### Computed values of density and mean nearest-neighbour distance for crystals that contain carbon

Calculated values of density and mean nearest-neighbour distance are given below for 15 crystals that contain carbon. All were obtained with revPBE using SIESTA. With revPBE, volumes usually come out slightly larger than measured, so that densities are slightly too low.

| crystal | density (g/cm³) | mean nearest-neighbour distance (Å) |
|---|---|---|
| HfC (P6_3/mmc) | 10.46 | 2.24 |
| B4C (R-3m) | 2.42 | 1.63 |
| Si2C (P-3m1) | 2.40 | 2.02 |
| Ta3AlC2 (P6_3/mmc) | 12.19 | 2.32 |
| MgNi3C (Pm-3m) | 6.19 | 2.08 |
| ScTaC2 (R-3m) | 8.72 | 2.26 |
| TaCrC2 (P4/mmm) | 10.18 | 2.18 |
| KCO2 (Pbam) | 2.17 | 1.69 |
| TaSiC2 (P6_3mc) | 7.67 | 1.98 |
| YRe2SiC (Cmcm) | 10.48 | 2.22 |
| NbSiC2 (P6_3mc) | 4.76 | 1.98 |
| Ta3Nb2C5 (R3m) | 9.61 | 2.12 |
| HfC (rock salt) | 12.39 | 2.34 |
| TiWCN (R3m) | 10.35 | 2.15 |
| ZnNi3C (Pm-3m) | 7.69 | 2.06 |

The density is mostly higher where the mean nearest-neighbour distance is larger. Against this trend, the density of ScTaC2 (8.72 g/cm³) is lower than that of TiWCN (10.35 g/cm³), even though the mean nearest-neighbour distance of ScTaC2 (2.26 Å) is larger than that of TiWCN (2.15 Å).